# Worked example: degree of spin polarisation near the Fermi level, maximum atomic spin moment and density of states near the Fermi level for crystals of four elements

This exercise uses calculated data for 7 crystals of four elements. The table gives degree of spin polarisation near the Fermi level, maximum atomic spin moment and density of states near the Fermi level, obtained with SCAN in GPAW 26.7.0. All crystal structures had been optimized with PBE before the calculations.

\begin{tabular}{lrrr}
\hline
crystal & degree of spin polarisation (\%) & max. spin moment of an atom (μB) & DOS within 0.2 eV of the Fermi level (states/eV per atom) \\
\hline
VFeCoGe (F-43m) & 90.15 & 1.3 & 0.27 \\
Al3CoNiIr (P3m1) & 43.90 & 1.3 & 0.28 \\
YFe2ReSi2 (Cmmm) & 19.99 & 2.0 & 0.56 \\
VFeIrGe (F-43m) & 9.12 & 2.2 & 0.32 \\
Mn3GaFe3Bi (P-6m2) & 29.65 & 2.5 & 0.67 \\
Mn2GaAg4Si (R-3m) & 14.58 & 4.1 & 0.27 \\
Mn2GaAg4Pb (R-3m) & 17.73 & 4.2 & 0.28 \\
\hline
\end{tabular}

Sorting by the density of states near the Fermi level does not put the degree of spin polarisation near the Fermi level in any clear order. The two quantities appear unrelated here. Some crystals here contain iron, namely 4 of them. Their density of states near the Fermi level averages 0.46 states/eV per atom. The rest average 0.28 states/eV per atom.